I ran PBEsol calculations in VASP for 9 crystals that contain tungsten, and the table collects the resulting density, formation energy and volume per atom. No calculation lies behind the mean atomic mass. The formula fixes it.

| crystal | density (g/cm³) | formation energy (eV/atom) | volume per atom (Å³) | mean atomic mass (u) |
|---|---|---|---|---|
| WMo3 (C2/m) | 12.679 | -0.0062 | 15.4 | 117.9 |
| Hf3W3Sb2 (R32) | 15.169 | -0.0174 | 18.2 | 166.3 |
| W4N3 (I4/mmm) | 16.834 | -0.1039 | 11.0 | 111.1 |
| TiWSn4 (Fdd2) | 9.397 | -0.1111 | 20.8 | 117.8 |
| Pt3W (I4/mmm) | 21.299 | -0.2744 | 15.0 | 192.3 |
| CoWSi (Pnma) | 12.196 | -0.4602 | 12.3 | 90.3 |
| Al5W2N7 (P-6m2) | 7.673 | -0.6814 | 9.3 | 42.9 |
| Ta3WMo4N4 (P4mm) | 13.374 | -0.7439 | 12.1 | 97.2 |
| WO3 (R-3c) | 6.982 | -2.1909 | 13.8 | 58.0 |

WMo3 has the highest formation energy here (-0.0062 eV/atom), while WO3 sits at the other end with -2.1909 eV/atom. I see a general tendency for the mean atomic mass to be higher when the formation energy is higher. It is a tendency, not a law. The rule does not hold for WMo3 compared with Pt3W. Its formation energy is higher (-0.0062 eV/atom versus -0.2744 eV/atom), but its mean atomic mass is lower (117.9 u versus 192.3 u).